Point defects in crystals that contain zinc, calculated change in volume per atom and distance to the site's neighbours

Below are change in volume per atom and distance to the site's neighbours of 13 point defects in crystals that contain zinc, all computed with PBEsol in Quantum ESPRESSO 7.5.

```
crystal,crystal structure,defect,change in volume (%),mean distance to neighbours (Å)
MgZn2CdO4,Pm,"B-doped, cell of 32 atoms",-3.45,1.52
ZnSiN2,R3m,"7.14% C, −1.2% biaxial strain in the (0001) plane",0.65,1.73
MgZnO2,P3m1,11.1% Fe,0.35,1.94
Zn2CdO3,Cm,12.5% Mn,0.57,1.98
MgZnCd2O4,Pm,"In-doped, cell of 32 atoms",2.11,2.07
Mg4Zn3O7,R3m,14.3% N,0.63,2.15
ZnCu,CsCl type,25% Fe,-1.71,2.50
ZnIn2Se4,I-4,"25% Cd, +0.75% biaxial strain in the (001) plane",-1.55,2.62
Zn3HgTe4,Amm2,12.5% Sb,-0.89,2.63
ZnCd2S3,P3m1,"Sb-doped, cell of 24 atoms",2.36,2.71
V4Zn5,I4/mmm,20% In,5.92,2.75
HfZn2,cubic Laves,"V-doped, cell of 24 atoms",-1.69,2.99
LaZn,CsCl type,"Cu-doped, cell of 32 atoms",-0.43,3.14
```

The change in volume per atom is largest for V4Zn5 with 20% In, at 5.92 %, and smallest for B-doped MgZn2CdO4, at -3.45 %. No clear link between change in volume per atom and distance to the site's neighbours appears here.